For 9 sheets that contain sulfur I computed the band gap, effective hole mass and effective electron mass using GLLB-SC as implemented in GPAW. The values are collected below. Before these calculations I relaxed the structures with PBE.

```
crystal,band gap (eV),hole mass (mₑ),electron mass (mₑ)
YInS2Cl2,5.02,1.3,0.666
Mg2SnSe6S,2.86,0.7,0.622
Mg2SiSe6S,2.51,0.6,0.413
ZrS2,2.43,0.3,0.540
SnSeS,1.81,0.4,0.367
Mo2Te2SeS,1.67,2.1,0.636
ZrSeS,1.46,0.2,0.434
InGe2SbS5,1.42,0.8,0.244
GeSeS,0.47,0.6,0.276
```

In this set the band gap is smallest for GeSeS (0.47 eV) and largest for YInS2Cl2 (5.02 eV). On the whole, the band gap is larger where the effective electron mass is larger. An exception I find is Mo2Te2SeS, whose effective electron mass (0.636 mₑ) is larger than that of Mg2SiSe6S (0.413 mₑ) while its band gap (1.67 eV) is smaller than that of Mg2SiSe6S (2.51 eV). I get a mean band gap of 1.80 eV for the 6 crystals that contain selenium and 2.96 eV for the remaining ones.